The following table gives band gaps for 11 crystals that contain tellurium, as calculated by VASP 6.6.1 at the r2SCAN level. Structure relaxation was carried out with PBEsol prior to the calculations reported here. The column for mean atomic mass is computed from the formula alone.

```
crystal	structure	band gap (eV)	mean atomic mass (u)
Cd2HgTe3	I-4m2	0.620	134.70
HgZnTe2	R3m	0.458	130.29
PdPtTe4	P2_1/c	0.000	135.32
Pb3TeSe2	I4/mmm	0.503	151.19
SnPb3Te4	P4/mmm	0.490	156.34
Hg5Te4Se	R3m	0.000	159.23
CdPb3Te3Se	Pmmm	0.000	149.47
SnPb4Te4Se	R3m	0.691	153.69
ZnPbTe2	R3m	0.626	131.94
W2Te3O3	Cmmm	0.000	99.81
Cd3TeSe2	I4/mmm	0.000	103.80
```

In this table, mean atomic mass does not follow band gap in any clear way. For the 5 entries that contain lead, the mean band gap is 0.462 eV. It is 0.180 eV for all other entries.